**Formation energy and density of crystals of three elements: calculated values**

For 8 crystals of three elements, the formation energy and density were computed with PBE in VASP 6.6.1, and the results appear in the table.

| crystal | structure | formation energy (eV/atom) | density (g/cm³) |
|---|---|---|---|
| TiNbCo6 | P4/mmm | -0.216 | 8.65 |
| FeCo2Ni | Pmm2 | -0.013 | 8.70 |
| K6ZnS4 | P6_3mc | -1.074 | 2.18 |
| ZrHf2C3 | Cmcm | -0.983 | 10.54 |
| Ti2P4Te | P-6m2 | 0.018 | 3.33 |
| Ba6NaSc | P-6m2 | 0.182 | 3.49 |
| Ga2PN | Pmc2_1 | -0.278 | 4.82 |
| Hf3Pd2Si3 | Cmcm | -0.883 | 10.39 |

At one end of the range was ZrHf2C3, with a density of 10.54 g/cm³. At the other was K6ZnS4, with 2.18 g/cm³. Across these crystals, the density and the formation energy appeared to vary independently.